Calculated maximum shift of a host atom and outward shift of the neighbours of zinc vacancies

The table lists maximum shift of a host atom and outward shift of the neighbours for 16 zinc vacancies. All values were calculated with Stillinger-Weber in LAMMPS.

```
crystal	crystal structure	defect	max. shift of a host atom (Å)	mean outward shift of neighbours (Å)
Zn2TeSe	R3m	Zn vacancy (next to 1 Se and 3 Te), cell of 27 atoms	0.351	-0.229
ZnCd2S3	Imm2	Zn vacancy, cell of 29 atoms	0.342	-0.326
CdZnS2	P3m1	Zn vacancy, cell of 35 atoms	0.704	-0.192
ZnTe	Imm2	Zn vacancy, −3% biaxial strain in the (110) plane, cell of 31 atoms	0.392	-0.387
ZnS	P3m1	Zn vacancy (site 8 of 8), cell of 47 atoms	0.335	-0.324
Zn2CdS3	P3m1	Zn vacancy (site 2 of 4), cell of 35 atoms	0.336	-0.330
ZnCdTe2	P-4m2	Zn vacancy, cell of 31 atoms	0.429	-0.418
Zn5CdTeSe5	Cm	Zn vacancy (site 3 of 5), cell of 35 atoms	0.404	-0.379
Zn4CdTe4Se	R3m	Zn vacancy (site 1 of 4), cell of 29 atoms	0.380	-0.273
ZnCdTeSe	P3m1	Zn vacancy, cell of 35 atoms	0.391	-0.270
Zn2Cd3SeS4	R3m	Zn vacancy (next to 3 S and 1 Se), cell of 29 atoms	0.168	0.118
Zn4HgTe5	R3m	Zn vacancy (site 4 of 4), cell of 29 atoms	0.440	-0.398
Zn4TeSe3	R3m	Zn vacancy (site 4 of 4), cell of 31 atoms	0.061	0.035
Zn7HgSe2S6	Cm	Zn vacancy (site 5 of 7), cell of 31 atoms	0.427	-0.224
ZnSe	wurtzite	Zn vacancy, +2% biaxial strain in the (0001) plane, cell of 35 atoms	0.643	-0.231
ZnHgSeS	R3m	Zn vacancy (next to 4 S), cell of 47 atoms	0.942	-0.219
```

Knowing the outward shift of the neighbours of a crystal here says little about its maximum shift of a host atom. The mean outward shift of the neighbours is -0.186 Å for the 9 crystals that contain selenium and -0.339 Å for the rest.